**Volumes per atom of crystals of space group P-6m2 that contain carbon**

Below are the volumes per atom for 9 crystals of space group P-6m2 that contain carbon, calculated with PBE as implemented in VASP. The mean atomic mass is included for reference and follows from the formula, not from any calculation.

\begin{tabular}{lrr}
\hline
crystal & mean atomic mass (u) & volume per atom (Å³) \\
\hline
Li5C & 7.79 & 15.5 \\
AlCN & 17.67 & 8.9 \\
B3C & 11.11 & 6.6 \\
Zn3C & 52.04 & 13.6 \\
SrTiC & 49.17 & 19.8 \\
Si3C2 & 21.66 & 10.6 \\
NaTbC & 64.64 & 25.0 \\
Hf5C3 & 116.06 & 24.4 \\
Ti2NbC3 & 37.45 & 12.5 \\
\hline
\end{tabular}

Of all the entries, NaTbC shows the largest volume per atom (25.0 Å³) and B3C the smallest (6.6 Å³). On the whole, a larger volume per atom goes along with a higher mean atomic mass in this set. One pair that goes against the trend is Li5C and Si3C2. The volume per atom is 15.5 Å³ for Li5C and 10.6 Å³ for Si3C2, while the mean atomic mass is 7.79 u and 21.66 u, so the mean atomic mass of Li5C is lower despite its larger volume per atom.